# Computed ionisation energy, electron affinity and minimum direct gap for films with (11-20) faces that contain arsenic

Each row is one of 8 films with (11-20) faces that contain arsenic, and the columns give its ionisation energy, electron affinity and minimum direct gap as calculated with LDA using CP2K 2026.2. Before these calculations, the structures had been relaxed with a different method, r2SCAN.

| crystal | crystal structure | film | ionisation energy (eV) | electron affinity (eV) | minimum direct gap (eV) |
|---|---|---|---|---|---|
| Al3Ga2As5(11-20) | R3m | 4.0 Å | 5.6 | 3.761 | 1.976 |
| Ga5Sb2As2P(11-20) | R3m | 8.2 Å | 4.9 | 4.088 | 1.122 |
| Ga4CdAs4S(11-20) | R3m | 8.0 Å | 5.2 | 3.977 | 1.259 |
| AlGa2As3(11-20) | P3m1 | 8.0 Å | 5.2 | 4.104 | 1.393 |
| GaInAsN(11-20) | R3m | 7.2 Å | 4.8 | 4.519 | 0.506 |
| AlGaAsP(11-20) | P3m1 | 9.8 Å | 5.4 | 4.038 | 1.446 |
| Ga3In2SbAs4(11-20) | R3m | 4.2 Å | 5.2 | 3.835 | 1.606 |
| Al2In3As5(11-20) | R3m | 8.4 Å | 5.2 | 4.041 | 1.137 |

- As a rule, the larger the minimum direct gap, the higher the ionisation energy, though not without exceptions.
- One pair that goes against it is Ga3In2SbAs4(11-20) (minimum direct gap 1.606 eV, ionisation energy 5.2 eV) and AlGaAsP(11-20) (minimum direct gap 1.446 eV, ionisation energy 5.4 eV). Ga3In2SbAs4(11-20) has the larger minimum direct gap, yet its ionisation energy is lower.
- Among these crystals, GaInAsN(11-20) has the smallest minimum direct gap (0.506 eV) and Al3Ga2As5(11-20) the largest (1.976 eV).
- Mean minimum direct gap: 1.488 eV for the 4 crystals that contain aluminium, 1.123 eV for all others.